### Calculated net spin moments per atom for crystals that contain sulfur

Here you will find calculated values of the net spin moments per atom for 9 crystals that contain sulfur. The calculations were done with HSE06 in the unnamed code. Before these calculations, all structures were relaxed with a different method, PBE+D3(BJ). Please keep in mind that the mean atomic mass follows from the formula alone and did not come out of the calculations.

| crystal | net moment per atom (μB) | mean atomic mass (u) |
|---|---|---|
| VS2 (Pa-3) | 1.000 | 38.35 |
| VS2 (Imma) | 0.333 | 38.35 |
| HfVS4 (P2/m) | 0.167 | 59.61 |
| HfVS4 (C2/m) | 0.167 | 59.61 |
| VWSeS3 (P3m1) | 0.166 | 68.32 |
| VMoTe2SeS (P3m1) | 0.166 | 85.52 |
| Ta3VS8 (P3m1) | 0.131 | 70.86 |
| TiTeS (P-6m2) | 0.121 | 69.18 |
| ReMoSeS3 (P3m1) | 0.055 | 76.22 |

Looking at the net spin moment per atom and the mean atomic mass side by side, one tends to fall as the other rises. Compare VMoTe2SeS with TiTeS. Although VMoTe2SeS has the larger net spin moment per atom (0.166 μB, against 0.121 μB for TiTeS), its mean atomic mass of 85.52 u is higher than the 69.18 u of TiTeS. HfVS4 (P2/m) and VMoTe2SeS are a useful pair to compare. Their net spin moment per atom is nearly equal, 0.167 μB and 0.166 μB, while the mean atomic mass differs clearly, 59.61 u and 85.52 u.